Computed work function and mean nearest-neighbour distance for a set of films that contain zirconium

For each of 10 films that contain zirconium, the work function and mean nearest-neighbour distance were calculated using PBE as implemented in the unnamed code, and the results are collected in the following table.

```
crystal              crystal structure                     film  work function (eV)  mean nearest-neighbour distance (Å)
Zr3HfNb2C3N3(10-10)               P31m                    4.8 Å                3.51                                2.080
CaZrSi2(010)                         –   8 Å, Ca at the surface                3.62                                2.640
ZrHf(11-20)                    WC type                   12.9 Å                3.11                                3.068
Zr3PtRuW2Si2(010)                    –  12 Å, Pt at the surface                4.12                                2.595
ZrTi2O(100)                       Cmmm                    7.0 Å                3.82                                2.144
ZrHfTiN3(010)                     Imm2                    9.0 Å                2.35                                2.148
ZrOs(110)                    CsCl type                    7.0 Å                4.41                                2.787
ZrHf3Si4(100)                        –  14 Å, Zr at the surface                2.62                                2.573
ZrHfCN(11-20)                      R3m                    4.9 Å                3.30                                2.202
Zr2SnC(11-20)                 P6_3/mmc                    5.1 Å                3.29                                2.401
```

The data do not reveal any clear connection between the work function and the mean nearest-neighbour distance. ZrHf(11-20) shows the largest mean nearest-neighbour distance of all entries, 3.068 Å. At the other end of the range lies Zr3HfNb2C3N3(10-10), with 2.080 Å.